Table of formation energy and density for crystals that contain aluminium

We calculated formation energy and density for 8 crystals that contain aluminium. The method was PET-MAD-S 1.6. The program was UPET 0.3.1. The results are listed below.

```
crystal             formation energy (eV/atom)  density (g/cm³)
AlGa2BAs4 (P3m1)                       -0.2358              4.8
Al2GaSb3 (Cm)                          -0.2502              4.6
Al4Ga4SbAs7 (Pm)                       -0.4917              4.5
Al3Ga2InAs6 (P31m)                     -0.5044              4.6
AlCuAg2 (Cm)                           -0.0064              8.4
SrAlGe (P-6m2)                         -0.5594              4.1
Mg2AlAgS4 (Ama2)                       -1.2765              2.9
Al2Ga2Sb3As (P3m1)                     -0.2910              4.8
```

The density ranges from 2.9 g/cm³ for Mg2AlAgS4 to 8.4 g/cm³ for AlCuAg2. A higher density tends to go with a higher formation energy. Compare Al3Ga2InAs6 with Al4Ga4SbAs7. The density of Al3Ga2InAs6, 4.6 g/cm³, is higher than the 4.5 g/cm³ of Al4Ga4SbAs7. The formation energy of Al3Ga2InAs6, -0.5044 eV/atom, is lower than the -0.4917 eV/atom of Al4Ga4SbAs7. This goes against the tendency.